The following table collects the bulk modulus and mean nearest-neighbour distance for 8 crystals of space group P-6. Every entry comes from a calculation with SevenNet-l3i5 in SevenNet.

\begin{tabular}{lrr}
\hline
crystal & bulk modulus (GPa) & mean nearest-neighbour distance (Å) \\
\hline
Fe3Rh3Si2Ge & 153.32 & 2.461 \\
Mn3Ni3BiP2 & 104.87 & 2.378 \\
Mn3Ni3SbP2 & 150.08 & 2.347 \\
Mn3Ni3GeP2 & 168.66 & 2.293 \\
Mn3Ni3AsP2 & 162.78 & 2.292 \\
ZrNbN2 & 257.56 & 2.177 \\
ZrCrN2 & 230.32 & 2.061 \\
TiNbN2 & 226.41 & 2.054 \\
\hline
\end{tabular}

The highest bulk modulus in the table belongs to ZrNbN2 (257.56 GPa). The lowest belongs to Mn3Ni3BiP2 (104.87 GPa). Now compare mean nearest-neighbour distance with bulk modulus. On the whole, the crystals with a larger mean nearest-neighbour distance are the ones whose bulk modulus is lower.

Compare ZrNbN2 and TiNbN2. ZrNbN2 has the larger mean nearest-neighbour distance, 2.177 Å against 2.054 Å. But its bulk modulus, 257.56 GPa, is higher than the 226.41 GPa of TiNbN2. In the sequence Mn3Ni3AsP2 162.78 GPa, Mn3Ni3SbP2 150.08 GPa, Mn3Ni3BiP2 104.87 GPa, only one element is replaced by the next one down its group, and each step lowers the bulk modulus. The 3 crystals that contain nitrogen have a mean bulk modulus of 238.10 GPa. For the others, the mean is 147.94 GPa.